**A table of computed elastic constant C12, Young's modulus and density for crystals that contain carbon**

The table lists 15 crystals that contain carbon with their elastic constant C12, Young's modulus and density. We calculated these values with MACE-MPA-0, using MACE.

| crystal | C12 (GPa) | Young's modulus (GPa) | density (g/cm³) |
|---|---|---|---|
| AlGaCO (R3m) | 128.1 | 139 | 4.206 |
| HfSiC2 (P6_3mc) | 128.9 | 75 | 7.113 |
| Hf4TiCN4 (R3m) | 173.3 | 387 | 12.065 |
| TaNb2VC4 (R3m) | 185.1 | 469 | 8.940 |
| Ga2InC2 (I4/mmm) | 83.2 | 103 | 6.727 |
| AlW4C3 (P6_3/mmc) | 206.7 | 281 | 14.131 |
| CeB5C (P4mm) | 113.0 | 267 | 5.140 |
| RuMoSiC (P3m1) | 149.5 | 224 | 8.256 |
| Si20SnC3 (P3m1) | 58.7 | 90 | 2.689 |
| Nb4AlCdC2 (P-6m2) | 102.7 | 184 | 7.169 |
| Nb4MoC2N3 (P-6m2) | 271.9 | 378 | 8.096 |
| HfWGeC (R3m) | 121.0 | 167 | 12.744 |
| HfWMoC2 (R3m) | 179.4 | 268 | 12.776 |
| Ti3InC (Pm-3m) | 78.6 | 190 | 5.943 |
| Si5Ge4C (R3m) | 57.7 | 98 | 3.760 |

Crystals with a higher elastic constant C12 tend to have a higher density. The trend is not strict. Compare Nb4MoC2N3 with HfWGeC. The elastic constant C12 is higher for Nb4MoC2N3 (271.9 GPa against 121.0 GPa). The density is lower for Nb4MoC2N3 (8.096 g/cm³ against 12.744 g/cm³). The elastic constant C12 reaches its maximum of 271.9 GPa for Nb4MoC2N3. Its minimum, 57.7 GPa, belongs to Si5Ge4C. These calculations do not show whether all of these crystals can be made. Some exist only on paper.